Below are calculated values for 7 crystals of two elements. The table gives the volume per atom, elastic constant C13 and band gap, computed with PW91 in GPAW 26.7.0.

| crystal | volume per atom (Å³) | C13 (GPa) | band gap (eV) |
|---|---|---|---|
| AlSb | 29.9 | 23 | 0.973 |
| CdSe | 29.5 | 32 | 0.520 |
| BN | 5.9 | 59 | 5.255 |
| InN | 15.9 | 77 | 0.000 |
| AlN | 10.7 | 100 | 4.067 |
| GaN | 12.1 | 97 | 1.621 |
| CdTe | 35.8 | 23 | 0.615 |

The volume per atom and the elastic constant C13 tend to move in opposite directions. A larger volume per atom usually comes with a lower elastic constant C13. An exception to the trend: GaN has a larger volume per atom than BN (12.1 Å³ against 5.9 Å³), but a higher elastic constant C13 (97 GPa against 59 GPa). Of the crystals in the table, 4 contain nitrogen. They average 83 GPa in elastic constant C13. The remaining crystals average 26 GPa.